The volume per atom and effective electron mass given below for 14 crystals of 5 elements were obtained from PBEsol calculations performed with VASP.

| crystal | structure | volume per atom (Å³) | electron mass (mₑ) |
|---|---|---|---|
| CsRbAgBiCl6 | F-43m | 30.175 | 0.37 |
| MgSiGeSnN4 | Pm | 12.625 | 0.56 |
| CsLuScAsC | P4_2mc | 30.255 | 2.13 |
| Zn2Cd2TeSe2S | P3m1 | 25.810 | 0.07 |
| Mn2BiSbSe4I2 | Cm | 26.090 | 0.95 |
| BaSr2Sn4PbO12 | P4/mmm | 13.627 | 0.20 |
| Rb4KNaAu2O2 | P4/mmm | 29.591 | 0.33 |
| CsRbSnI3Br3 | C2 | 38.770 | 0.36 |
| AlInCdTe2S2 | C2 | 28.540 | 0.18 |
| RbBe2BO3F2 | R32 | 12.571 | 0.54 |
| CdAgAuSiS4 | I-4 | 21.439 | 0.12 |
| KBa2Na3Sn2O8 | P1 | 15.998 | 0.33 |
| Al3Ga2InAsP5 | Cm | 21.503 | 0.22 |
| ScAlGa2In2N6 | Cm | 12.952 | 0.20 |

For the crystals considered here, knowing the volume per atom gives little indication of the effective electron mass. With a volume per atom of 25.810 Å³ for Zn2Cd2TeSe2S and 26.090 Å³ for Mn2BiSbSe4I2, the two crystals are almost equal in this respect, but the effective electron mass is 0.07 mₑ for Zn2Cd2TeSe2S and 0.95 mₑ for Mn2BiSbSe4I2.